### The surface energy, electron affinity and minimum direct gap of films that contain potassium from calculation

The table lists the surface energy, electron affinity and minimum direct gap of 9 films that contain potassium. All values were calculated with PBE in Quantum ESPRESSO.

```
crystal        crystal structure    film  surface energy (J/m²)  electron affinity (eV)  minimum direct gap (eV)
KBr(001)               rock salt   6.7 Å                    0.1                    1.66                      4.4
CsKF2(110)                P4/mmm   5.8 Å                    0.1                    0.85                      4.3
CsKBr2(11-20)               R-3m   5.0 Å                    0.1                    1.58                      4.1
K2IBr(110)                P4/mmm  14.8 Å                    0.1                    1.96                      3.3
K2HCl(11-20)                R-3m   8.6 Å                    0.2                    1.06                      3.0
K2TaAgS4(010)               Fddd  16.9 Å                    0.2                    3.22                      1.9
K2SnTe3(001)                Cmce   8.8 Å                    0.1                    3.95                      1.4
K4I2O(100)                I4/mmm  10.7 Å                    0.2                    1.83                      1.2
KMgAs(100)                P4/nmm  11.4 Å                    0.5                    2.81                      0.9
```

Where the minimum direct gap is larger, the surface energy is mostly lower. K2HCl(11-20) and K2SnTe3(001) go against this tendency. K2HCl(11-20) has the larger minimum direct gap, 3.0 eV against 1.4 eV. Yet its surface energy is higher, 0.2 J/m² against 0.1 J/m².

KBr(001) has the largest minimum direct gap of the table, 4.4 eV. KMgAs(100) has the smallest, 0.9 eV. Split the table into the 3 crystals that contain bromine and the others. The mean minimum direct gap is 3.9 eV in the first group. It is 2.1 eV in the second.